I calculated the Poisson's ratio and refractive index of 7 crystals that contain aluminium with PBE in VASP, and the table below lists the results. I took the mean atomic mass from the formula, not from the calculations.

| crystal | structure | mean atomic mass (u) | Poisson's ratio | long-wavelength refractive index |
|---|---|---|---|---|
| ScAl2GaO6 | R3 | 26 | 0.288 | 2.00 |
| Al2SeS | Pmn2_1 | 41 | 0.277 | 2.50 |
| Al2PN | P-4m2 | 25 | 0.279 | 2.74 |
| Al3AsP2 | P3m1 | 36 | 0.258 | 2.93 |
| Al2AsP | P-4m2 | 40 | 0.257 | 2.97 |
| GaAlP2 | P-4m2 | 40 | 0.244 | 3.06 |
| AlInP2 | R3m | 51 | 0.270 | 3.07 |

ScAl2GaO6 has the highest Poisson's ratio in the table (0.288), and GaAlP2 has the lowest Poisson's ratio (0.244). The refractive index and the Poisson's ratio tend to move in opposite directions in this table, although a few rows break the pattern. Compare AlInP2 and Al2AsP. The refractive index of AlInP2 is higher (3.07 against 2.97), and still its Poisson's ratio is higher (0.270 against 0.257).